Crystals of three elements, calculated effective hole mass, band gap and effective electron mass

The table lists effective hole mass, band gap and effective electron mass for 6 crystals of three elements, calculated with PBE in VASP 6.6.1.

| crystal | hole mass (mₑ) | band gap (eV) | electron mass (mₑ) |
|---|---|---|---|
| MgGeO2 (Pm) | 2.4 | 1.3 | 0.7 |
| ZnSnO2 (Pm) | 2.4 | 0.8 | 0.4 |
| Li2CdCl4 (spinel) | 1.5 | 3.6 | 0.4 |
| RbLiS2 (P3m1) | 1.0 | 1.2 | 0.5 |
| NaAg4Br5 (C2/m) | 0.8 | 1.1 | 0.2 |
| Al5GaAs6 (Pmm2) | 0.2 | 1.4 | 0.1 |

A larger effective hole mass tends to go with a larger effective electron mass. ZnSnO2 and RbLiS2 break the pattern. The effective hole mass of ZnSnO2 is larger (2.4 mₑ against 1.0 mₑ), but its effective electron mass is smaller (0.4 mₑ against 0.5 mₑ). The effective electron mass is largest for MgGeO2, at 0.7 mₑ, and smallest for Al5GaAs6, at 0.1 mₑ.

PBE usually gives band gaps smaller than those measured.